### Refractive index, band gap and static permittivity of crystals of space group P1

This table covers 18 crystals of space group P1. For each, the refractive index, band gap and static permittivity were computed with r2SCAN. The unnamed code was used.

| crystal | long-wavelength refractive index | band gap (eV) | static relative permittivity |
|---|---|---|---|
| Mg2GeSnAsP3 | 2.941 | 1.7 | 11.05 |
| GaAg2BSeS3 | 2.649 | 1.9 | 9.86 |
| In4Se5S | 2.536 | 1.6 | 12.47 |
| Ge3Se4O2 | 2.526 | 1.7 | 10.42 |
| GeSnSeS3 | 2.342 | 2.3 | 8.61 |
| Zn4SiGe3N8 | 2.268 | 2.4 | 9.51 |
| Mg4SiGeSn2N8 | 2.212 | 2.6 | 9.17 |
| Zn4Si3GeN8 | 2.185 | 3.2 | 9.20 |
| Mg4Si2GeSnN8 | 2.134 | 3.3 | 8.87 |
| Li2AlInSeS3 | 2.121 | 3.2 | 7.30 |
| Si2GeN4 | 2.063 | 4.3 | 8.12 |
| TiGe3N4O2 | 2.054 | 3.3 | 7.98 |
| Si9Ge3N16 | 2.048 | 4.6 | 8.02 |
| SiGe3N4O2 | 1.912 | 3.9 | 6.77 |
| KNaLi6Pb2O8 | 1.897 | 2.0 | 11.79 |
| ScGaSiGeO7 | 1.856 | 4.6 | 10.76 |
| ZrSi3Ge2O12 | 1.645 | 5.1 | 5.50 |
| Si2GeSnO8 | 1.609 | 3.9 | 4.97 |

Crystals with a higher refractive index mostly have a smaller band gap. This is a tendency, not a strict rule. Against this tendency, the band gap of Mg4Si2GeSnN8 (3.3 eV) is larger than that of KNaLi6Pb2O8 (2.0 eV), although Mg4Si2GeSnN8 has a higher refractive index (2.134 against 1.897).